### Bismuth-doped crystals and their calculated distance to the site's neighbours and change in volume per atom

The table below gives distance to the site's neighbours and change in volume per atom for 9 bismuth-doped crystals. All values were obtained from PBEsol calculations carried out in Quantum ESPRESSO 7.5.

| crystal | crystal structure | defect | mean distance to neighbours (Å) | change in volume (%) |
|---|---|---|---|---|
| Ti4C3N | Pm-3m | Bi-doped, cell of 32 atoms | 2.29 | 4.33 |
| Na2TiMoO6 | R3 | Bi-doped, cell of 40 atoms | 2.16 | 3.29 |
| Ta2NbN3 | P-6 | Bi-doped, cell of 36 atoms | 2.28 | 1.78 |
| InN | wurtzite | Bi-doped, cell of 36 atoms | 2.31 | 1.57 |
| PtSn | NiAs type | Bi-doped, cell of 32 atoms | 2.82 | 0.80 |
| BaZr2PbO6 | Pmm2 | Bi-doped, cell of 40 atoms | 2.40 | 0.53 |
| Sn2SbCl | R-3m | Bi-doped, cell of 28 atoms | 3.10 | 0.50 |
| SrTiO3 | cubic perovskite | Bi-doped, cell of 40 atoms | 2.71 | 0.09 |
| Sc5Pb3 | P6_3/mcm | Bi-doped, cell of 32 atoms | 3.17 | −0.02 |

As a rule, though not without exceptions, the crystals with the larger changes in volume per atom show the smaller distances to the site's neighbours. Compared with Bi-doped Na2TiMoO6, Bi-doped Ti4C3N has a larger change in volume per atom (4.33 % versus 3.29 %) but a distance to the site's neighbours that is larger (2.29 Å versus 2.16 Å), contrary to the general tendency.